Volume per atom and density of crystals of space group P-6m2

We calculate the volume per atom and density of 10 crystals of space group P-6m2 with PBE, running VASP, and collect the results in this table. The formula alone fixes the mean atomic mass, so this column is not a calculated result.

| crystal | mean atomic mass (u) | volume per atom (Å³) | density (g/cm³) |
|---|---|---|---|
| Zr3GeTe4 | 107.1 | 32.02 | 5.55 |
| TiC3 | 21.0 | 8.45 | 4.12 |
| Fe4Si | 50.3 | 12.71 | 6.57 |
| In3As | 104.8 | 25.27 | 6.89 |
| SiGe2N | 46.8 | 14.50 | 5.36 |
| Mg2Si3N3 | 21.9 | 11.85 | 3.06 |
| LaSiO | 61.0 | 18.09 | 5.60 |
| InTlTe | 148.9 | 33.51 | 7.38 |
| RhIr2 | 162.5 | 14.45 | 18.67 |
| K3LuN2 | 53.4 | 19.53 | 4.54 |

InTlTe has the largest volume per atom in the table, at 33.51 Å³, and TiC3 has the smallest, at 8.45 Å³. Crystals with a higher mean atomic mass mostly have a larger volume per atom as well. RhIr2 breaks the pattern relative to In3As. Its mean atomic mass is higher (162.5 u against 104.8 u), while its volume per atom is smaller (14.45 Å³ against 25.27 Å³). The 4 crystals that contain silicon have a mean volume per atom of 14.29 Å³. The others average 22.20 Å³.